The mean nearest-neighbour distance and band gap given here for 11 crystals of space group R-3 are computed values. They come from r2SCAN+rVV10 calculations carried out with VASP 6.6.1. The mean atomic mass is given for reference. It is obtained from the formula, not from the calculations.

\begin{tabular}{lrrr}
\hline
crystal & mean atomic mass (u) & mean nearest-neighbour distance (Å) & band gap (eV) \\
\hline
LaI3 & 130 & 3.1723 & 3.2 \\
CrBr3 & 73 & 2.5031 & 1.9 \\
CaLa2BiO6 & 62 & 2.2676 & 0.0 \\
La2FeBiO6 & 64 & 2.1253 & 0.7 \\
Mn3TeO6 & 39 & 1.9786 & 0.6 \\
CaTiO3 & 27 & 1.9671 & 4.1 \\
Si3SnO6 & 30 & 1.8338 & 1.3 \\
MgSiO3 & 20 & 1.8070 & 7.1 \\
CrF6 & 24 & 1.7387 & 1.9 \\
CaCdC2O6 & 27 & 1.4970 & 4.2 \\
CaMgC2O6 & 18 & 1.4750 & 5.8 \\
\hline
\end{tabular}

The mean nearest-neighbour distance of LaI3 is the largest in this set, at 3.1723 Å. At the other end, CaMgC2O6 has a mean nearest-neighbour distance of 1.4750 Å. Crystals with a higher mean atomic mass tend to have a larger mean nearest-neighbour distance. The trend is not strict. Compare CaCdC2O6 with MgSiO3. The mean atomic mass is 27 u for CaCdC2O6 and 20 u for MgSiO3. The mean nearest-neighbour distance, however, is 1.4970 Å for CaCdC2O6 and 1.8070 Å for MgSiO3, so that of CaCdC2O6 is smaller.

The calculations do not establish that each crystal can be made. Some of the crystals exist only on paper.